Point defects in crystals that contain aluminium: maximum gap near the Fermi level and maximum atomic spin moment

The table below lists the maximum gap near the Fermi level and maximum atomic spin moment of 12 point defects in crystals that contain aluminium, all calculated with PBEsol in GPAW. Note for beginners: the structures were not relaxed with the same method. That step was done beforehand with r2SCAN.

```
crystal      crystal structure                                      defect  max. gap near the Fermi level (eV)  max. spin moment of an atom (μB)
AlCuO2                    R-3m                  Au-doped, cell of 28 atoms                                 1.0                             0.759
AlInAs2                     Cm                  Ti-doped, cell of 24 atoms                                 0.8                             0.650
Al3Ga5N8                  P3m1  Ga vacancy (site 5 of 5), cell of 47 atoms                                 1.6                             0.277
Al2O3                      R-3                   P-doped, cell of 40 atoms                                 2.7                             0.274
NaAlI4                    Pnma                  Mg-doped, cell of 24 atoms                                 2.1                             0.194
Al3Ga2In3N8                 Pm                                     6.25% C                                 0.8                             0.178
Al2BP3                    P3m1                 B vacancy, cell of 23 atoms                                 0.6                             0.171
ScAl2GaN4                   Pm            N interstitial, cell of 33 atoms                                 1.7                             0.149
AlGa3O6                     R3                  Zn-doped, cell of 40 atoms                                 3.2                             0.107
Al3GaP4                     Cm   P vacancy (site 2 of 4), cell of 31 atoms                                 1.1                             0.104
Al4As3P                  P-43m                  Pb-doped, cell of 32 atoms                                 0.8                             0.092
AlInCdTe4                  I-4                Cd vacancy, cell of 34 atoms                                 1.2                             0.000
```

The largest maximum gap near the Fermi level in this table is that of Zn-doped AlGa3O6, 3.2 eV, while the smallest is that of the B vacancy in Al2BP3, 0.6 eV. Knowing the maximum atomic spin moment of a crystal in this table tells us little about its maximum gap near the Fermi level.